Below, 11 point defects in crystals that contain oxygen are compared by their maximum shift of a host atom and maximum gap near the Fermi level. Every entry is a calculated result, obtained with r2SCAN+D3(BJ)-ATM in the unnamed plane-wave code.

```
crystal	crystal structure	defect	max. shift of a host atom (Å)	max. gap near the Fermi level (eV)
Sr2MgWO6	I4/m	W-on-Mg antisite, cell of 40 atoms	0.1	2.37
ScGaCu2O4	P-3m1	Ga vacancy, cell of 31 atoms	0.2	1.80
SnSiO4	C222_1	Sn vacancy, cell of 23 atoms	0.8	1.52
Al2Ga2SnO8	C2/m	O vacancy (site 3 of 4), cell of 38 atoms	0.2	2.44
Ba2ZrTiO6	P4mm	Ti vacancy, cell of 39 atoms	0.2	2.51
Mg2ZnCdO4	Pmm2	O vacancy (site 2 of 4), cell of 31 atoms	0.4	2.43
LaYTa2O8	C2	La interstitial, cell of 25 atoms	0.4	2.79
SiGeSn2O8	P2	Sn vacancy (site 1 of 2), cell of 47 atoms	0.2	2.09
ScInCdO4	R3m	Cd vacancy, cell of 48 atoms	0.1	1.52
ZrO2	P2_1/c	O vacancy (4-fold site), cell of 23 atoms	0.1	2.47
ThHf2O6	P-31m	O vacancy, cell of 26 atoms	0.1	3.10
```

In this table, the maximum shift of a host atom and the maximum gap near the Fermi level show no clear relation.